# Single layers: electron affinity and band gap

SIESTA 5.4.2 calculations at the AM05 level were carried out for 8 single layers, and the resulting electron affinity and band gap are tabulated below.

```
crystal  electron affinity (eV)  band gap (eV)
AlClO                      1.53           5.99
LiSbBr4                    4.49           2.03
CuSbBr4                    4.17           0.53
MgI2                       2.67           3.70
NaSbBr4                    4.65           1.98
MgBr2                      2.20           5.15
TiCdCl6                    5.70           2.03
MgCl2                      1.92           6.31
```

The electron affinity ranges from 1.53 eV for AlClO to 5.70 eV for TiCdCl6. Where the electron affinity is larger, the band gap is, as a rule, smaller. An exception is formed by TiCdCl6 and CuSbBr4: the electron affinity of TiCdCl6 (5.70 eV) is larger than that of CuSbBr4 (4.17 eV), yet its band gap (2.03 eV) is larger than that of CuSbBr4 (0.53 eV).